We calculated the minimum direct gap and electron affinity of 10 films that contain tellurium with PBEsol. The runs were done in VASP. The table below collects the results.

| crystal | crystal structure | film | minimum direct gap (eV) | electron affinity (eV) |
|---|---|---|---|---|
| Sn4Pb2Te3Se3(110) | P2/m | 7.6 Å | 0.70 | 4.357 |
| LiInTe2(11-20) | P3m1 | 11.3 Å | 0.93 | 4.447 |
| ZnHg3Te2Se2(010) | Cm | 8.7 Å | 0.76 | 4.387 |
| TeO2(001) | – | 9 Å, Te at the surface | 2.61 | 2.901 |
| Hg2TeS(11-20) | R3m | 4.4 Å | 1.28 | 3.993 |
| AlCuTe2(11-20) | P3m1 | 8.5 Å | 1.10 | 4.256 |
| MgZn2Hg2Te5(100) | I-4m2 | 4.5 Å | 1.48 | 3.648 |
| Zn2TeSe(11-20) | P3m1 | 10.3 Å | 1.64 | 3.719 |
| CaTe(110) | rock salt | 15.6 Å | 1.26 | 3.021 |
| Zn3Cd2Te2S3(11-20) | R3m | 6.1 Å | 1.88 | 3.755 |

A larger minimum direct gap usually goes with a smaller electron affinity in this set. Compare Zn3Cd2Te2S3(11-20) with CaTe(110). The minimum direct gap is larger for Zn3Cd2Te2S3(11-20) (1.88 eV against 1.26 eV). The electron affinity is larger for Zn3Cd2Te2S3(11-20) (3.755 eV against 3.021 eV).